Crystals that contain iron: computed maximum atomic spin moments

The table lists maximum atomic spin moments for 11 crystals that contain iron, calculated at the r2SCAN level with VASP. Before these calculations, all structures had been relaxed with PBE+U. Values of mean atomic mass come from the chemical formula rather than from the calculations.

\begin{tabular}{lrr}
\hline
crystal & mean atomic mass (u) & max. spin moment of an atom (μB) \\
\hline
VFeAgO4 (Imma) & 40 & 3.6 \\
MnFe3Co2O8 (R-3m) & 33 & 4.1 \\
Fe2Cu2O3 (I4\_1/amd) & 41 & 3.6 \\
CdFe2F8 (I422) & 34 & 4.3 \\
Rb2Zn2FeO4 (C2/c) & 47 & 3.5 \\
Sr2FeAs2O8 (C2/m) & 39 & 3.7 \\
MnCd2FeF10 (P2\_1/c) & 38 & 4.3 \\
NbFeO4 (P-1) & 35 & 4.1 \\
BaFeNO5 (Cm) & 36 & 3.8 \\
AlFeAg2F7 (Imma) & 39 & 3.7 \\
MgV2FeO6 (P1) & 28 & 4.0 \\
\hline
\end{tabular}

A higher mean atomic mass generally goes with a smaller maximum atomic spin moment across these crystals. Compare MnCd2FeF10 with MgV2FeO6: the mean atomic mass is 38 u against 28 u, while the maximum atomic spin moment is 4.3 μB against 4.0 μB, so the maximum atomic spin moment of MnCd2FeF10 is larger despite its higher mean atomic mass. Averaged over the 8 crystals that contain oxygen, the maximum atomic spin moment is 3.8 μB, compared with 4.1 μB for the rest.